The table lists the volume per atom and minimum optical phonon frequency of 20 crystals that contain silicon. All values were calculated with PET-OMat-S in UPET 0.3.1.

\begin{tabular}{lrr}
\hline
crystal & volume per atom (Å³) & min. optical phonon at Γ (cm⁻¹) \\
\hline
YFeNiSi2 (I-4m2) & 14.798 & 172.35 \\
Cr3SiO8 (Pmmm) & 9.494 & 131.85 \\
Co3PdSi4 (R3) & 11.693 & 128.92 \\
HfMoSi (Ima2) & 16.477 & 113.65 \\
PdMoSi2 (P2\_1) & 14.385 & 106.40 \\
Ti3WSi2Ge2 (Pm) & 15.528 & 96.27 \\
Ta3NiSi4 (Pm) & 14.714 & 95.22 \\
Hf2SiGeSe2 (P-4m2) & 18.631 & 85.90 \\
NiIrSiGe (Pmn2\_1) & 14.276 & 82.64 \\
NiPt2RuSi4 (Pm) & 14.205 & 79.15 \\
Ti2IrRuSi4 (Pm) & 14.190 & 77.76 \\
Si7Ge4Sn (Cm) & 22.586 & 61.43 \\
Si4GePbN8 (Pm) & 12.064 & 58.93 \\
BaSi2 (P4\_132) & 25.879 & 53.26 \\
TiCoPd3Si10 (R3m) & 15.578 & 39.04 \\
Hf3Si4Ge7 (Cm) & 19.341 & -45.78 \\
ZrTiTa2Si4 (Pmm2) & 16.249 & -54.78 \\
TiCo6Si3Ge3 (P-6m2) & 12.326 & -71.11 \\
Ru2ReSi (Heusler) & 13.931 & -87.75 \\
CoSiC (half-Heusler) & 10.496 & -215.44 \\
\hline
\end{tabular}

Top of the range in volume per atom: BaSi2, 25.879 Å³. Bottom: Cr3SiO8, 9.494 Å³. The volume per atom gives no useful guide to the minimum optical phonon frequency for these crystals. HfMoSi and ZrTiTa2Si4 nearly match in volume per atom (16.477 Å³, 16.249 Å³). In minimum optical phonon frequency they are well apart (113.65 cm⁻¹, -54.78 cm⁻¹).

Where a frequency below is negative, it is imaginary. In that case the structure does not hold in this form.